We calculate the formation energy, bulk modulus and Young's modulus of 10 crystals of four elements. We use SevenNet-0 and run the calculations in SevenNet 0.13.0. The table below shows the results. The mean atomic mass is not a calculated result. It follows from the formula alone.

\begin{tabular}{lrrrrr}
\hline
crystal & structure & formation energy (eV/atom) & bulk modulus (GPa) & Young's modulus (GPa) & mean atomic mass (u) \\
\hline
TaNbCN & Pmm2 & -0.59 & 282.7 & 326 & 74.97 \\
ZrHf2NbN4 & P2/m & -1.58 & 282.5 & 238 & 74.64 \\
Zr2NbMn8Al & P3m1 & -0.20 & 170.0 & 82 & 61.82 \\
NaLiTa2O6 & Pmm2 & -2.68 & 153.7 & 186 & 48.78 \\
CaOsSeO2 & P4/mmm & -1.23 & 127.7 & 60 & 68.26 \\
Li3AlGa2O6 & C2/m & -2.25 & 125.0 & 169 & 23.60 \\
CsRbSb2O6 & Fm-3m & -1.35 & 116.0 & 209 & 55.79 \\
CaMgCdO3 & C2/m & -2.17 & 98.7 & 92 & 37.46 \\
AlGaSbAs & Pm & -0.28 & 49.0 & 52 & 73.35 \\
NaMnFeAs2 & Cmme & -0.27 & 44.0 & 36 & 56.72 \\
\hline
\end{tabular}

NaMnFeAs2 shows the lowest Young's modulus, 36 GPa. TaNbCN shows the highest, 326 GPa. The Young's modulus and the bulk modulus tend to rise together. A higher Young's modulus usually goes with a higher bulk modulus.

An exception is CsRbSb2O6 against Zr2NbMn8Al: CsRbSb2O6 has the higher Young's modulus of the two (209 GPa against 82 GPa), yet its bulk modulus of 116.0 GPa is lower than that of Zr2NbMn8Al (170.0 GPa). Another exception comes from CaMgCdO3 and CaOsSeO2. The Young's modulus of CaMgCdO3 is 92 GPa, and that of CaOsSeO2 is 60 GPa. So CaMgCdO3 has the higher Young's modulus. Still, its bulk modulus of 98.7 GPa is lower than the 127.7 GPa of CaOsSeO2. The 3 crystals that contain niobium have a mean Young's modulus of 215 GPa. The others have a mean of 115 GPa.